## Calculated density of states near the Fermi level, Fermi velocity and mean nearest-neighbour distance of crystals of space group Cmmm

The table below lists 16 crystals of space group Cmmm with their density of states near the Fermi level, Fermi velocity and mean nearest-neighbour distance. All values were calculated with r2SCAN in VASP.

```
crystal  DOS within 0.2 eV of the Fermi level (states/eV per atom)  mean Fermi velocity (×10⁵ m/s)  mean nearest-neighbour distance (Å)
AgSn3                                                         0.41                           9.248                               3.2310
In3Ag                                                         0.38                          11.939                               3.1096
AlIn                                                          0.39                          14.797                               3.0950
Ga3Ag                                                         0.34                          11.890                               2.8323
Al3Ag                                                         0.34                          10.819                               2.8267
AuPt3                                                         1.12                           4.053                               2.8066
NbW                                                           0.65                           7.205                               2.7871
Ta2CuRu                                                       0.64                           5.027                               2.7497
TiAl3                                                         0.50                           4.953                               2.7332
ZrSi                                                          0.42                           4.740                               2.7309
CuRuMo2                                                       0.66                           4.789                               2.6751
IrW                                                           0.69                           4.128                               2.6671
Ta2SiGe                                                       0.40                           7.805                               2.5846
NiIr                                                          1.59                           3.244                               2.5332
VSi                                                           0.64                           4.952                               2.4711
HfTi2N                                                        0.42                           3.780                               2.1117
```

On the whole, a higher density of states near the Fermi level goes with a lower Fermi velocity in this table. Expect some exceptions. The tendency does not hold for NbW and ZrSi. The density of states near the Fermi level of NbW is 0.65 states/eV per atom and that of ZrSi is 0.42 states/eV per atom, but the Fermi velocity of NbW (7.205 ×10⁵ m/s) is higher than that of ZrSi (4.740 ×10⁵ m/s). The 4 crystals that contain silver have a mean Fermi velocity of 10.974 ×10⁵ m/s. For the others the mean is 5.789 ×10⁵ m/s. Here is a clean group trend in Fermi velocity, increasing at every step: Al3Ag 10.819 ×10⁵ m/s, Ga3Ag 11.890 ×10⁵ m/s, In3Ag 11.939 ×10⁵ m/s.